Shear modulus and volume per atom in a set of crystals of three elements

For 8 crystals of three elements, the shear modulus and volume per atom were calculated with PET-MAD-S 1.6 using UPET, and the results are collected in the table below.

| crystal | shear modulus (GPa) | volume per atom (Å³) |
|---|---|---|
| HfTiN (Pmn2_1) | 113.39 | 13.77 |
| HfWO4 (Pmmm) | 86.29 | 11.91 |
| Ga2InN3 (P-3m1) | 117.67 | 10.45 |
| Ga4As3P (P-43m) | 42.43 | 22.16 |
| Hf3TaC4 (P-43m) | 68.44 | 15.36 |
| Mg5AlIn (C2/m) | 24.46 | 21.99 |
| Si4GeSn3 (P2) | 34.76 | 25.57 |
| GaInTe2 (P4/mmm) | 21.62 | 27.84 |

The shear modulus ranges from 21.62 GPa for GaInTe2 up to 117.67 GPa for Ga2InN3. The shear modulus and the volume per atom broadly move in opposite directions: entries whose shear modulus is higher mostly have a volume per atom that is smaller. An exception is HfTiN compared with HfWO4: although the shear modulus of HfTiN is higher (113.39 GPa against 86.29 GPa), its volume per atom is larger (13.77 Å³ against 11.91 Å³).